# Computed density of states near the Fermi level and Fermi velocity of crystals of two elements

LDA calculations in CP2K supplied the density of states near the Fermi level and Fermi velocity of the 11 crystals of two elements in the following table. No relaxation was performed at this stage. The structures had already been relaxed with PBE. Mean atomic masses were obtained from the formulae rather than computed.

```
crystal	structure	mean atomic mass (u)	DOS within 0.2 eV of the Fermi level (states/eV per atom)	mean Fermi velocity (×10⁵ m/s)
Al3In	Pmmm	49	0.4	11.78
VNi2	Immm	56	0.9	3.36
SnH	P4_2/mmc	60	0.3	11.10
TiMo2	Fmmm	80	1.1	4.53
VN	wurtzite	32	0.5	2.19
CoMo2	fluorite	84	1.4	3.19
ZnCu	CsCl type	64	0.2	13.07
Zr2Zn	I4/mmm	83	1.1	3.19
MoP	NiAs type	63	0.4	5.89
GeH	P4_2/mmc	37	0.3	11.09
CrH2	fluorite	18	0.6	3.17
```

- Of the crystals in the table, CoMo2 has the highest density of states near the Fermi level, at 1.4 states/eV per atom, and ZnCu the lowest, at 0.2 states/eV per atom.
- The density of states near the Fermi level and the Fermi velocity broadly run against each other: crystals whose density of states near the Fermi level is higher mostly have a lower Fermi velocity.
- The tendency fails for TiMo2 relative to VN: the density of states near the Fermi level is higher for TiMo2 (1.1 states/eV per atom, as against 0.5 states/eV per atom), whereas the Fermi velocity is higher (4.53 ×10⁵ m/s, as against 2.19 ×10⁵ m/s).
- Averaged over the 3 crystals that contain molybdenum, the density of states near the Fermi level is 1.0 states/eV per atom, against 0.5 states/eV per atom for the others.